**The minimum direct gap, density and volume per atom of crystals that contain gallium from calculation**

The minimum direct gap, density and volume per atom reported here for 8 crystals that contain gallium are calculated values. I obtained them with vdW-DF-C09, as implemented in SIESTA 5.4.2, and list them in the table. The mean atomic mass column requires no calculation, as it is determined by the formula of each crystal.

| crystal | structure | minimum direct gap (eV) | density (g/cm³) | volume per atom (Å³) | mean atomic mass (u) |
|---|---|---|---|---|---|
| GaAlAs2 | R3m | 0.82 | 4.40 | 23.29 | 61.6 |
| GaAlSb2 | R3m | 0.29 | 4.79 | 29.46 | 85.1 |
| Al2GaInN4 | Pmm2 | 0.54 | 4.86 | 12.57 | 36.8 |
| GaInAsP | Pmm2 | 0.20 | 4.90 | 24.63 | 72.6 |
| GaSe | R3m | 0.71 | 5.06 | 24.41 | 74.3 |
| ScGaCu2O4 | P2/m | 1.51 | 5.34 | 11.89 | 38.2 |
| GaHO2 | R-3m | 0.88 | 5.41 | 7.88 | 25.7 |
| ScGa5N6 | Cm | 2.09 | 5.48 | 12.06 | 39.8 |

I observe a general tendency for the mean atomic mass to be higher in crystals whose volume per atom is larger, with some exceptions. This does not hold for Al2GaInN4 and ScGaCu2O4. Although Al2GaInN4 has the larger volume per atom (12.57 Å³ against 11.89 Å³), its mean atomic mass (36.8 u) is lower than that of ScGaCu2O4 (38.2 u). The volume per atom ranges from 7.88 Å³ for GaHO2 to 29.46 Å³ for GaAlSb2.